Table of mean nearest-neighbour distance and electronic permittivity: crystals that contain iodine

Calculated values of mean nearest-neighbour distance and electronic permittivity are given below for 10 crystals that contain iodine. All calculations used PBE+D3(BJ) and were run in VASP.

| crystal | mean nearest-neighbour distance (Å) | electronic relative permittivity |
|---|---|---|
| LiIO4 (I4_1/a) | 1.855 | 3.945 |
| Be2I3Br (Cm) | 2.303 | 3.694 |
| BeI2 (Ibam) | 2.414 | 3.945 |
| LaYI2O2 (Imma) | 2.643 | 4.963 |
| Zr3HfP4I4 (P3m1) | 2.682 | 12.219 |
| ZnHgI4 (P-4m2) | 2.737 | 5.385 |
| LaYI6 (R3) | 3.040 | 4.416 |
| BiSbI6 (R3) | 3.041 | 7.177 |
| NaI (P6_3/mmc) | 3.078 | 2.861 |
| NaI (rock salt) | 3.175 | 3.469 |

Of the crystals listed, Zr3HfP4I4 has the highest electronic permittivity (12.219) and NaI (P6_3/mmc) the lowest (2.861). The electronic permittivity shows no clear dependence on the mean nearest-neighbour distance in these results. LaYI2O2 and Zr3HfP4I4 have nearly the same mean nearest-neighbour distance (2.643 Å and 2.682 Å) but clearly different electronic permittivities (4.963 and 12.219).